Worked example with crystals that contain sulfur and their mean nearest-neighbour distance and elastic constant C12

We calculated the mean nearest-neighbour distance and elastic constant C12 for 10 crystals that contain sulfur and collected the results in the table below. The method was PET-MAD-S 1.6+D3(BJ), and the program was UPET 0.3.1. Whether all of these crystals can be made was not something these calculations revealed. Some of them are found only on paper.

| crystal | structure | mean nearest-neighbour distance (Å) | C12 (GPa) |
|---|---|---|---|
| InSbTe2S | R3m | 2.891 | 70.81 |
| ZnAlBS4 | I-4 | 2.034 | 39.39 |
| ZrHf2Se3S3 | P3m1 | 2.605 | 22.43 |
| ZrHfSe2S2 | P3m1 | 2.594 | 24.36 |
| Al2SeS | P-6m2 | 2.378 | 32.78 |
| AlGaAg2S4 | I-4 | 2.329 | 59.30 |
| Zr2HfSe3S3 | P3m1 | 2.599 | 24.10 |
| CaHfS3 | R32 | 2.582 | 59.45 |
| ZnAlBiS4 | I-4 | 2.340 | 47.54 |
| GeSnSe2S2 | P3m1 | 2.552 | 49.97 |

We also compared the elastic constant C12 with the mean nearest-neighbour distance, but in this table the two showed no clear relation.